**Calculated change in volume per atom, density of states near the Fermi level and distance to the site's neighbours for point defects in crystals that contain gallium**

This data set contains 10 point defects in crystals that contain gallium. For each, CP2K with PBE provides the calculated change in volume per atom, density of states near the Fermi level and distance to the site's neighbours.

```
crystal,crystal structure,defect,change in volume (%),DOS within 0.4 eV of the Fermi level (states/eV per atom),mean distance to neighbours (Å)
Al5Ga2,R-3m,20% Pb,18.134,0.42,3.255
Ga3Pd7,C2/m,7.14% In,1.952,0.34,2.894
AlGaAsN,P3m1,25% Zn,-2.350,0.14,1.986
Hf2GaSb3,P-4m2,25% W,-3.200,0.39,2.943
GaInTe2,P4/mmm,25% Pb,2.236,0.45,3.158
AlGa3Sb3As,P3m1,16.7% Se,-1.816,0.15,2.586
NbGa3,I4/mmm,20% Mo,-0.800,0.28,2.841
GaInSbAs,P3m1,25% Sn,1.538,0.19,2.800
Zr10AlGaSn6,P-31m,5% Hf,-0.152,0.64,3.056
Ti2GaC,P6_3/mmc,25% Pb,3.824,0.40,3.089
```

A larger distance to the site's neighbours generally goes with a higher density of states near the Fermi level in this table. The tendency does not hold for Al5Ga2 with 20% Pb and Zr10AlGaSn6 with 5% Hf. Although Al5Ga2 with 20% Pb has a larger distance to the site's neighbours (3.255 Å, against 3.056 Å for Zr10AlGaSn6 with 5% Hf), its density of states near the Fermi level of 0.42 states/eV per atom is lower than the 0.64 states/eV per atom of Zr10AlGaSn6 with 5% Hf.